This table holds mean nearest-neighbour distance, shear modulus, transverse speed of sound and band gap for 7 crystals that contain nitrogen. The calculations used PBEsol as implemented in Quantum ESPRESSO 7.5.

| crystal | mean nearest-neighbour distance (Å) | shear modulus (GPa) | transverse speed of sound (km/s) | band gap (eV) |
|---|---|---|---|---|
| Zn2GaPN4 (I-4) | 1.7869 | 104.36 | 4.30 | 2.455 |
| InN (wurtzite) | 2.1525 | 53.85 | 2.78 | 0.000 |
| BaSrBrN (P2/m) | 2.8401 | 23.35 | 2.16 | 1.133 |
| Sr3NCl3 (Pm-3m) | 2.8297 | 29.24 | 2.89 | 1.114 |
| YScInN3 (I4mm) | 2.2510 | 109.65 | 4.17 | 0.574 |
| YAlN2 (P4/mmm) | 2.2768 | 139.53 | 5.28 | 0.481 |
| ScAl2GaN4 (I-4) | 1.9296 | 77.58 | 4.39 | 3.065 |

- Of all crystals here, YAlN2 has the highest transverse speed of sound (5.28 km/s) and BaSrBrN the lowest transverse speed of sound (2.16 km/s).
- In most cases, the crystal with the higher transverse speed of sound also has the higher shear modulus.
- ScAl2GaN4 is an exception. Its transverse speed of sound is higher than that of YScInN3 (4.39 km/s against 4.17 km/s), but its shear modulus is lower (77.58 GPa against 109.65 GPa).

Calculations like these cannot tell whether each crystal can be made. Some of them exist only on paper.